Calculated density of states near the Fermi level and work function of films with (001) faces

We calculated the density of states near the Fermi level and work function of 10 films with (001) faces with PBEsol, using SIESTA, and collected the results in this table. The crystal structures were relaxed with PBE before these calculations.

```
crystal       crystal structure                     film  DOS within 0.2 eV of the Fermi level (states/eV per atom)  work function (eV)
Ni(001)                     fcc                    5.3 Å                                                      1.696                4.83
FeCoRu(001)                   –  12 Å, Ru at the surface                                                      1.429                5.31
Fe(001)                     bcc                    8.5 Å                                                      1.032                3.49
MnGe(001)                 P2_13                    9.5 Å                                                      0.686                4.26
WSi2(001)                I4/mmm                    7.9 Å                                                      0.626                4.50
PdSbS(001)                P2_13                    9.4 Å                                                      0.441                4.80
ZrN(001)              rock salt                    9.2 Å                                                      0.418                2.04
HfN(001)              rock salt                    9.1 Å                                                      0.383                1.97
ZrTi2N3(001)               Immm                    9.3 Å                                                      0.360                3.26
ScSb(001)                     –  12 Å, Sc at the surface                                                      0.174                4.24
```

Ni(001) comes out on top for density of states near the Fermi level with 1.696 states/eV per atom, while ScSb(001) sits at the bottom with 0.174 states/eV per atom. There is a general tendency here: the density of states near the Fermi level is mostly higher where the work function is larger. PdSbS(001) doesn't follow this tendency: its work function is larger than that of Fe(001) (4.80 eV against 3.49 eV), yet its density of states near the Fermi level is lower (0.441 states/eV per atom against 1.032 states/eV per atom). On average, the density of states near the Fermi level is 0.387 states/eV per atom for the 3 crystals that contain nitrogen and 0.869 states/eV per atom for the rest.